For 8 films with (001) faces that contain silver, the surface energy and mean nearest-neighbour distance were calculated in UPET at the PET-MAD-S 1.6 level and are listed below.

| crystal | crystal structure | film | surface energy (J/m²) | mean nearest-neighbour distance (Å) |
|---|---|---|---|---|
| Cs2AgF4(001) | I4/mmm | 22.2 Å | 0.14 | 2.44 |
| AgCl(001) | rock salt | 16.3 Å | 0.20 | 2.73 |
| BaTiAg2Se4(001) | I222 | 4.2 Å | 0.33 | 2.57 |
| AgF(001) | rock salt | 4.9 Å | 0.37 | 2.45 |
| LiAg(001) | I4_1/amd | 6.0 Å | 0.72 | 2.74 |
| Li2AgSn2(001) | I4_1/amd | 5.0 Å | 0.95 | 2.74 |
| AlAg8(001) | I4/mmm | 4.1 Å | 1.03 | 2.78 |
| Zr2Ag(001) | I4/mmm | 18.2 Å | 2.54 | 2.99 |

Mean nearest-neighbour distance and surface energy tend to rise together here, with some exceptions. Compare AgCl(001) with AgF(001). The mean nearest-neighbour distance of AgCl(001) is larger (2.73 Å against 2.45 Å), yet its surface energy (0.20 J/m²) is lower than that of AgF(001) (0.37 J/m²). Of all entries, Zr2Ag(001) has the largest mean nearest-neighbour distance at 2.99 Å, while Cs2AgF4(001) has the smallest at 2.44 Å.